The following table collects calculated densities for 14 crystals that contain vanadium. We obtain them with MS2 in VASP. Unlike the other columns, the mean atomic mass comes from the formula alone, not from the calculations.

```
crystal           density (g/cm³)  mean atomic mass (u)
VC (rock salt)              5.884                    31
Y2VAsO8 (I-4m2)             4.488                    36
HfTaVN3 (P3m1)             12.239                    75
V3Ga (Pm-3n)                6.929                    56
V2RuRe (Heusler)           12.050                    97
VN (NiAs type)              6.283                    32
Ti3VW2N6 (Amm2)             9.402                    54
Ta3VC4 (Pm-3m)             12.586                    80
YVO4 (I4_1/amd)             4.213                    34
TaVO5 (P2/m)                6.600                    45
V3Si (Pm-3n)                5.859                    45
MgVN2 (P6_3/mmc)            4.716                    26
HfV (WC type)              10.446                   115
V3Pb (Pm-3n)                9.749                    90
```

The lowest density belongs to YVO4 (4.213 g/cm³), the highest density to Ta3VC4 (12.586 g/cm³). As a rule, the mean atomic mass is higher where the density is higher.

Compare VC with Y2VAsO8: the density is 5.884 g/cm³ for VC and 4.488 g/cm³ for Y2VAsO8, while the mean atomic mass is 31 u and 36 u. So the crystal with the higher density here has the lower mean atomic mass. Why is Y2VAsO8 less dense than VC even though its atoms are heavier? Its atoms take up more room, 13.3 Å³ per atom against 8.9 Å³, and this explains the result. If we average over the 3 crystals that contain oxygen, we obtain a density of 5.100 g/cm³. The remaining crystals give 8.740 g/cm³.